### Results for crystals of space group P4/mmm that contain nickel: transverse speed of sound, mean nearest-neighbour distance, Poisson's ratio and elastic constant C13

This table holds calculated values of transverse speed of sound, mean nearest-neighbour distance, Poisson's ratio and elastic constant C13 for 19 crystals of space group P4/mmm that contain nickel. The calculations used PET-OMat-S and were run in UPET 0.3.1.

| crystal | transverse speed of sound (km/s) | mean nearest-neighbour distance (Å) | Poisson's ratio | C13 (GPa) |
|---|---|---|---|---|
| InNi2Sb | 1.107 | 2.77 | 0.449 | 95.8 |
| Ni2PdRuSi8 | 2.397 | 2.38 | 0.404 | 136.2 |
| FeNiSi4 | 2.975 | 2.32 | 0.365 | 126.3 |
| NiAgRu2 | 2.541 | 2.62 | 0.346 | 171.7 |
| Fe9Co5Ni2 | 2.723 | 2.46 | 0.339 | 157.0 |
| NiPd | 2.513 | 2.63 | 0.333 | 154.6 |
| Mn3FeNi4 | 2.655 | 2.51 | 0.330 | 148.3 |
| FeNi6Sb | 2.844 | 2.51 | 0.316 | 144.4 |
| Co5NiCu2 | 2.928 | 2.47 | 0.307 | 139.1 |
| CoNi6Pt | 2.873 | 2.49 | 0.306 | 166.0 |
| MnIn2Ni | 1.998 | 2.76 | 0.303 | 67.1 |
| Ni3PtRu4 | 3.016 | 2.60 | 0.302 | 199.9 |
| MnNi6Pd | 2.992 | 2.52 | 0.300 | 144.2 |
| Co2Ni9Pt | 2.979 | 2.47 | 0.299 | 161.1 |
| Mn2Ni9Pt | 2.955 | 2.52 | 0.295 | 147.3 |
| Al6Ni3PtRu2 | 3.240 | 2.55 | 0.293 | 130.1 |
| CoNi | 3.233 | 2.46 | 0.290 | 143.9 |
| NbAl3Ni2 | 3.710 | 2.55 | 0.276 | 126.0 |
| Mn2Ni5Pt | 2.965 | 2.53 | 0.268 | 131.7 |

In most pairs of crystals, the one with the higher Poisson's ratio has the lower transverse speed of sound. Compare FeNiSi4 and MnIn2Ni: the Poisson's ratio is 0.365 for FeNiSi4 and 0.303 for MnIn2Ni, while the transverse speed of sound is 2.975 km/s and 1.998 km/s. Against the tendency, the transverse speed of sound of FeNiSi4 is higher. The transverse speed of sound spans from 1.107 km/s for InNi2Sb to 3.710 km/s for NbAl3Ni2.